# Calculated density, volume per atom and formation energy for crystals that contain germanium

We calculated the density, volume per atom and formation energy of 9 crystals that contain germanium with LDA, using VASP 6.6.1. The results are shown in the table below. Unlike the other columns, the mean atomic mass needs no calculation of this kind. We can work it out from the formula alone.

| crystal | mean atomic mass (u) | density (g/cm³) | volume per atom (Å³) | formation energy (eV/atom) |
|---|---|---|---|---|
| ZrGeO4 (R-3m) | 38 | 6.434 | 9.802 | -2.604 |
| Pt4Si3Ge (R3m) | 117 | 13.098 | 14.852 | -0.528 |
| Zr2Ni2SiGe3 (Pm) | 68 | 7.579 | 14.948 | -0.576 |
| ZrVSiGe (Pmm2) | 61 | 6.443 | 15.650 | -0.455 |
| ZrNbSiGe (Pmm2) | 71 | 7.031 | 16.818 | -0.496 |
| SiGe (Pmma) | 50 | 3.963 | 21.100 | 0.015 |
| Sc2GeTeS3 (Imm2) | 55 | 4.292 | 21.355 | -1.240 |
| Ga4Ge (R-3m) | 70 | 5.250 | 22.235 | 0.132 |
| Ge9Pb (Imm2) | 86 | 5.921 | 24.144 | 0.080 |

Comparing any two crystals in the table, the one with the larger volume per atom will usually have the higher formation energy too. This is a general pattern rather than a rule without exceptions. We can see an exception when we compare Sc2GeTeS3 with ZrVSiGe. Sc2GeTeS3 has the larger volume per atom (21.355 Å³ against 15.650 Å³), and yet its formation energy of -1.240 eV/atom is lower than the -0.455 eV/atom of ZrVSiGe. SiGe and Sc2GeTeS3 have nearly the same volume per atom, 21.100 Å³ and 21.355 Å³, but their formation energy differs clearly: 0.015 eV/atom against -1.240 eV/atom. The 4 crystals that contain zirconium have a mean volume per atom of 14.305 Å³, while the rest have a mean of 20.737 Å³. Of all the crystals in the table, Ge9Pb has the largest volume per atom, at 24.144 Å³, and ZrGeO4 has the smallest volume per atom, at 9.802 Å³.